**Crystals that contain nickel and their maximum atomic spin moments**

We ran r2SCAN calculations in the unnamed code for 12 crystals that contain nickel. The table shows the resulting maximum atomic spin moments. Before these calculations, the structures were relaxed with a different method, PBEsol. The mean atomic mass does not come from the calculations. You can get it from the formula alone.

```
crystal        structure  max. spin moment of an atom (μB)  mean atomic mass (u)
MnFe2Ni6Pt3         Pmm2                              3.73                  92.0
Co3Ni4Sn4           P3m1                              1.42                  80.6
Al4CoNi3           Im-3m                              1.20                  42.9
CoNiPt              P3m1                              2.07                 104.2
Fe7Co4Ni3         P4/mmm                              3.05                  57.3
NiO                 R-3m                              1.56                  37.3
MnFe2Ni5Pd4         Pmm2                              3.77                  73.8
Fe3Co10Ni           P3m1                              2.73                  58.3
Fe5Co4Ni          P4/mmm                              3.05                  57.4
Ni2Pt7Ir              Cm                              1.07                 167.5
MnFeCoNi6Pd3          Pm                              3.78                  70.1
Fe3Ni         Cu3Au type                              2.77                  56.6
```

The maximum atomic spin moment is largest for MnFeCoNi6Pd3 (3.78 μB) and smallest for Ni2Pt7Ir (1.07 μB). The mean atomic mass does not tell you much about the maximum atomic spin moment here. We see no clear trend. Take the 7 crystals that contain iron. On average, their maximum atomic spin moment is 3.27 μB. The other crystals average 1.46 μB.